Using UPET with PET-OMat-S, we computed the density and mean nearest-neighbour distance for a set of 10 crystals that contain hafnium, listed in the table that follows. One column, the mean atomic mass, is simply worked out from the formula rather than calculated.

\begin{tabular}{lrrrr}
\hline
crystal & structure & mean atomic mass (u) & density (g/cm³) & mean nearest-neighbour distance (Å) \\
\hline
Hf3Nb4 & Fmm2 & 130 & 10.808 & 2.8427 \\
Hf6TaSi7 & C2/m & 103 & 9.110 & 2.6442 \\
ZrHf2TaSi8 & C222 & 71 & 7.415 & 2.6166 \\
ZrHfSi2 & P2\_1/c & 81 & 7.758 & 2.5958 \\
Zr2HfTiO8 & Cmm2 & 45 & 6.005 & 2.0366 \\
HfWN2 & P3m1 & 98 & 12.027 & 2.0225 \\
HfSn3O8 & Cm & 55 & 6.272 & 2.0091 \\
ZrHfTi2O8 & Pm & 41 & 3.586 & 1.9142 \\
YHfC4 & Pmmm & 53 & 8.339 & 1.8996 \\
ZrHfTi2O8 & I-4m2 & 41 & 5.480 & 1.8640 \\
\hline
\end{tabular}

Sorting the table by density shows that the mean atomic mass mostly increases along with it, in the sense that a higher density tends to go with a higher mean atomic mass. Not every crystal fits, though. YHfC4 has a density of 8.339 g/cm³ against 7.415 g/cm³ for ZrHf2TaSi8, but its mean atomic mass, at 53 u, is lower than the 71 u of ZrHf2TaSi8. Although the atoms of ZrHf2TaSi8 are heavier than those of YHfC4, ZrHf2TaSi8 is less dense. This comes down to space: the volume per atom is 15.94 Å³ for ZrHf2TaSi8 and 10.47 Å³ for YHfC4. The 4 crystals that contain oxygen have a mean density of 5.336 g/cm³, compared with 9.243 g/cm³ for the rest.